### Computed band gaps of crystals that contain carbon

Calculations with DD-r2SCANH in the unnamed code supplied the band gaps shown here for 10 crystals that contain carbon. Prior to these calculations, HSE06+D3 was used to relax the structures. Only the formula is needed for the mean atomic mass, so it is not a result of the calculations.

```
crystal	structure	band gap (eV)	mean atomic mass (u)
H15C14SO	P-1	2.77	7
SiH9C3Cl	P2_1/m	9.60	8
H3C4O	P2_1/c	5.26	8
H4CSN2	Pnma	6.25	10
H2C4NO	P2_1/c	5.75	10
H2C4SN	P2_1/c	5.09	12
H4SeCN2	P-42_1m	6.32	15
CSO	R3m	8.58	20
Se2C	P4_2/mnm	4.48	57
Te2C	P4_2/mnm	2.25	89
```

At 9.60 eV, the band gap of SiH9C3Cl is the largest listed. Te2C sits at the other end with 2.25 eV. No clear relation between mean atomic mass and band gap appears in this table.